**Volumes per atom in crystals that contain copper**

Here we collect the volumes per atom of 13 crystals that contain copper. The values come from calculations with PBE, run in the unnamed code. Unlike the other columns, the mean atomic mass is not computed. It is fixed by the formula.

```
crystal               mean atomic mass (u)  volume per atom (Å³)
Tl3Cu (Cu3Au type)                   169.2                  26.2
CuAu (rock salt)                     130.3                  17.1
In3Cu (P6_3/mmc)                     102.0                  23.7
Cu3Re (P4/mmm)                        94.2                  12.8
CuAu2Cl3 (P-3m1)                      94.0                  19.7
CuMo (WC type)                        79.7                  14.2
Cu5Sn (P-6m2)                         72.7                  14.7
CuGe2 (I4/mmm)                        69.6                  16.8
MnCu2 (P-3m1)                         60.7                  11.6
Ni2Cu (antifluorite)                  60.3                  13.3
Cu3N (Pm-3m)                          51.2                  14.0
Al4Cu (I4/mmm)                        34.3                  15.3
CuMoH6 (F-43m)                        20.7                   7.4
```

The smallest volume per atom belongs to CuMoH6 (7.4 Å³). The largest belongs to Tl3Cu (26.2 Å³). The mean atomic mass tends to follow the volume per atom. When the volume per atom is larger, the mean atomic mass is mostly higher. An exception is Al4Cu. Its volume per atom of 15.3 Å³ is larger than the 12.8 Å³ of Cu3Re. Its mean atomic mass of 34.3 u is lower than the 94.2 u of Cu3Re. CuAu and CuGe2 match closely in volume per atom (17.1 Å³, 16.8 Å³). Yet the mean atomic mass of CuAu is 130.3 u, while that of CuGe2 is 69.6 u. With PBE, volumes tend to be slightly too large. The densities are then slightly too low.